Table of maximum shift of a host atom, gap between filled and empty levels and defect formation energy for point defects in crystals that contain barium

Each row is one of 8 point defects in crystals that contain barium. The columns hold maximum shift of a host atom, gap between filled and empty levels and defect formation energy. The values come from PBEsol calculations run in GPAW 26.7.0.

| crystal | crystal structure | defect | max. shift of a host atom (Å) | gap between filled and empty levels (eV) | defect formation energy (eV) |
|---|---|---|---|---|---|
| BaHCl | P4/nmm | Cl vacancy, cell of 23 atoms | 0.0 | 0.509 | 4.38 |
| BaLiH3 | cubic perovskite | Li vacancy, cell of 39 atoms | 0.1 | 0.000 | 3.19 |
| Ba2ZnMoO6 | Fm-3m | Zn-on-Mo antisite, cell of 40 atoms | 0.1 | 0.000 | 9.38 |
| Ba3SrSi8 | R32 | Si vacancy (site 1 of 2), cell of 23 atoms | 0.5 | 0.000 | 1.10 |
| Ba2ScCuO4 | P4/mmm | Sc interstitial, cell of 33 atoms | 0.9 | 0.761 | 0.89 |
| BaNa2S2 | P-3m1 | S interstitial, cell of 31 atoms | 1.0 | 2.496 | 0.64 |
| BaBr2 | Pnma | Ba interstitial, cell of 25 atoms | 1.4 | 0.071 | 9.85 |
| BaLi4P2 | I4_1/amd | P interstitial, cell of 29 atoms | 2.3 | 0.000 | 0.47 |

The gaps between filled and empty levels and the defect formation energies in this table are not clearly related.

The defects carry no charge. Atoms added or removed are taken from or given to the pure elements.